## Computed Young's modulus, basal-plane Drude plasma energy, basal-plane phonon-limited resistivity at 300 K and bulk modulus for crystals of three elements

For 9 crystals of three elements, the Young's modulus, basal-plane Drude plasma energy, basal-plane phonon-limited resistivity at 300 K and bulk modulus were calculated with PBEsol using the unnamed plane-wave code and are given below.

| crystal | Young's modulus (GPa) | basal-plane Drude plasma energy (eV) | basal-plane phonon-limited resistivity at 300 K (μΩ cm) | bulk modulus (GPa) |
|---|---|---|---|---|
| InAgAu2 (P3m1) | 56 | 6.41 | 10 | 113.54 |
| BaGa3Pt (I4mm) | 82 | 5.48 | 22 | 72.23 |
| InNiAu2 (P4/mmm) | 95 | 6.28 | 15 | 155.05 |
| CoAuSn2 (P-3m1) | 127 | 6.58 | 8 | 120.08 |
| Al2RhIr (P3m1) | 172 | 6.72 | 12 | 176.63 |
| Ti3AlRu2 (P4/mmm) | 209 | 2.80 | 51 | 178.08 |
| Hf2PC (P-3m1) | 212 | 3.76 | 79 | 185.60 |
| CoCu2Mo (P4mm) | 226 | 5.57 | 18 | 207.32 |
| Ta2PtRu (I4/mmm) | 254 | 6.89 | 14 | 272.24 |

Crystals with a higher basal-plane phonon-limited resistivity at 300 K tend to have a lower basal-plane Drude plasma energy. Ta2PtRu departs from this trend: its basal-plane phonon-limited resistivity at 300 K of 14 μΩ cm exceeds the 10 μΩ cm of InAgAu2, yet its basal-plane Drude plasma energy of 6.89 eV is higher than the 6.41 eV of InAgAu2. Ta2PtRu has the highest basal-plane Drude plasma energy in the table at 6.89 eV, while Ti3AlRu2 has the lowest at 2.80 eV.